Here are the maximum atomic spin moment and gap between filled and empty levels for 15 phosphorus-doped crystals. All values were calculated with HSE06, using VASP 6.6.1. The structures used here come from an earlier relaxation with PBEsol, not with the method used for these values.

| crystal | crystal structure | defect | max. spin moment of an atom (μB) | gap between filled and empty levels (eV) |
|---|---|---|---|---|
| ZnCdSeS | P3m1 | P-doped, cell of 36 atoms | 0.22 | 0.33 |
| Sn3Se2S4 | – | P-doped, sheet, cell of 27 atoms | 0.21 | 0.44 |
| Th2SeN2 | I4/mmm | P-doped, cell of 25 atoms | 0.28 | 0.00 |
| La2O3 | P-3m1 | P-doped, +1.5% biaxial strain in the (0001) plane, cell of 30 atoms | 0.34 | 1.11 |
| TiO2 | Pbcn | P-doped, cell of 24 atoms | 0.44 | 0.90 |
| ZnCdSiO4 | I2_12_12_1 | P-doped, cell of 28 atoms | 0.36 | 2.15 |
| Li3TaO4 | C2/c | P-doped, cell of 32 atoms | 0.35 | 1.28 |
| CdSe | wurtzite | P-doped, cell of 36 atoms | 0.16 | 0.10 |
| NiCN2 | Cmcm | P-doped, cell of 32 atoms | 1.55 | 1.73 |
| NaS | P6_3/mmc | P-doped, +1% biaxial strain in the (0001) plane, cell of 32 atoms | 0.28 | 0.00 |
| Si3GeO8 | Cmmm | P-doped, cell of 24 atoms | 0.43 | 2.38 |
| MgTe | wurtzite | P-doped, cell of 36 atoms | 0.16 | 0.17 |
| SnS2 | Fd-3m | P-doped, cell of 24 atoms | 0.31 | 0.50 |
| MgCd2S3 | P3m1 | P-doped, cell of 24 atoms | 0.31 | 0.00 |
| Cu2O | Pn-3m | P-doped, cell of 24 atoms | 0.09 | 0.00 |

The 6 crystals that contain oxygen have a mean gap between filled and empty levels of 1.30 eV, the others one of 0.36 eV. Crystals with a larger maximum atomic spin moment mostly have a larger gap between filled and empty levels as well. This does not hold for P-doped MgCd2S3 and P-doped Sn3Se2S4. Although P-doped MgCd2S3 has a larger maximum atomic spin moment, 0.31 μB against 0.21 μB, its gap between filled and empty levels of 0.00 eV is smaller than the 0.44 eV of P-doped Sn3Se2S4. A further case is P-doped Th2SeN2 compared with P-doped MgTe. Their maximum atomic spin moment values are 0.28 μB and 0.16 μB, so the larger maximum atomic spin moment belongs to P-doped Th2SeN2, while their gap between filled and empty levels values are 0.00 eV and 0.17 eV, which means the gap between filled and empty levels of P-doped Th2SeN2 is smaller.